The Debye temperature, bulk modulus and formation energy of 6 crystals of space group R32 that contain nitrogen were calculated with PBEsol in Quantum ESPRESSO 7.5, and the results are collected in the following table.

```json
[
  {"crystal": "VW2N3", "elastic Debye temperature (K)": 655.6, "bulk modulus (GPa)": 398, "formation energy (eV/atom)": -0.748},
  {"crystal": "TaW2N3", "elastic Debye temperature (K)": 554.5, "bulk modulus (GPa)": 393, "formation energy (eV/atom)": -0.658},
  {"crystal": "VMo2N3", "elastic Debye temperature (K)": 820.3, "bulk modulus (GPa)": 376, "formation energy (eV/atom)": -0.862},
  {"crystal": "Ta2VN3", "elastic Debye temperature (K)": 679.5, "bulk modulus (GPa)": 359, "formation energy (eV/atom)": -1.356},
  {"crystal": "TaV2N3", "elastic Debye temperature (K)": 801.2, "bulk modulus (GPa)": 356, "formation energy (eV/atom)": -1.367},
  {"crystal": "W3PN2", "elastic Debye temperature (K)": 295.8, "bulk modulus (GPa)": 277, "formation energy (eV/atom)": -0.097}
]
```

Of all the crystals in the table, W3PN2 has the highest formation energy, −0.097 eV/atom, and TaV2N3 the lowest, −1.367 eV/atom. There is a general tendency for the formation energy to be lower in crystals whose Debye temperature is higher, even if not every pair follows it. VMo2N3 and Ta2VN3 go against this tendency. VMo2N3 has the higher Debye temperature (820.3 K against 679.5 K), yet its formation energy is higher: −0.862 eV/atom against −1.356 eV/atom. The 3 crystals that contain tungsten have a mean formation energy of −0.501 eV/atom, while the others average −1.195 eV/atom.